## Formation energy, bulk modulus and density for crystals that contain niobium

For 16 crystals that contain niobium we ran SevenNet-l3i5 calculations in SevenNet 0.13.0. The table shows the resulting formation energy, bulk modulus and density. Whether all of these crystals can be made is not something these calculations answer. Some of them exist only on paper so far.

```
crystal                formation energy (eV/atom)  bulk modulus (GPa)  density (g/cm³)
NbPt4W6Mo (Pm)                             −0.144              284.31             17.8
Nb2WMo3 (Cmm2)                             −0.082              241.76             11.0
NbMo3 (Cmmm)                               −0.075              242.51              9.6
TaNb2C3 (Amm2)                             −0.148              301.71              9.5
NbFeSb (half-Heusler)                      −0.344              173.06              8.4
NbCrCN (P4/mmm)                            −0.348              260.98              7.0
NbBiO4 (Cmmm)                              −1.927              141.41              6.9
Nb4AsP3 (C2)                               −0.926              187.55              6.8
NbVWSi6 (P2)                               −0.423              183.96              6.6
NbP (rock salt)                            −0.735              150.88              6.3
TiNbSi2Ge2 (C2)                            −0.478              138.43              6.2
TiNb3Se8 (C2/m)                            −0.726               64.97              5.9
Sr2NbSnO6 (C2/m)                           −2.458              120.74              5.8
SrLi2TaNbO7 (P4/mmm)                       −2.706              108.95              5.5
Na2TaNbO6 (Fm-3m)                          −2.514              186.19              5.4
Ti3NbAl2C2 (P-6m2)                         −0.728              144.38              4.6
```

The bulk modulus ranges from 64.97 GPa for TiNb3Se8 up to 301.71 GPa for TaNb2C3. If you compare pairs of crystals, the one with the higher bulk modulus mostly also has the higher density. The tendency does not hold for Na2TaNbO6 and NbBiO4. The bulk modulus of Na2TaNbO6 is 186.19 GPa and that of NbBiO4 is 141.41 GPa, but the density of Na2TaNbO6 (5.4 g/cm³) is lower than that of NbBiO4 (6.9 g/cm³). A further counterexample: Ti3NbAl2C2 has a higher bulk modulus than TiNb3Se8 (144.38 GPa and 64.97 GPa), yet the density of Ti3NbAl2C2 is lower, at 4.6 g/cm³ against 5.9 g/cm³ for TiNb3Se8. The 3 crystals that contain molybdenum have a mean bulk modulus of 256.19 GPa. For the others the mean is 166.40 GPa.